This entry lists 10 crystals of space group R3c together with their volume per atom, density and minimum direct gap, which I obtained from PBE calculations in VASP 6.6.1.

| crystal | volume per atom (Å³) | density (g/cm³) | minimum direct gap (eV) |
|---|---|---|---|
| K3SbTe4 | 40.68 | 3.8 | 0.403 |
| Ag3SbS3 | 23.67 | 5.4 | 1.526 |
| LiVS3 | 17.70 | 2.9 | 0.648 |
| LiNbO3 | 10.87 | 4.5 | 3.559 |
| Ag3PS3 | 22.22 | 4.8 | 1.776 |
| NaNbO3 | 12.33 | 4.4 | 2.837 |
| Ag3AsS3 | 22.78 | 5.2 | 1.567 |
| Ag3BiS3 | 23.74 | 6.3 | 1.414 |
| TiVO3 | 10.32 | 4.7 | 0.558 |
| HfMnO3 | 12.11 | 7.7 | 2.210 |

The density and the minimum direct gap appear unrelated here. HfMnO3 has the highest density in the table, 7.7 g/cm³, and LiVS3 the lowest, 2.9 g/cm³. The series Ag3PS3 4.8 g/cm³, Ag3AsS3 5.2 g/cm³, Ag3SbS3 5.4 g/cm³, Ag3BiS3 6.3 g/cm³ shows the density rising with each heavier element of the group.

Volumes from PBE are usually a little larger than measured, so the densities are a little too low.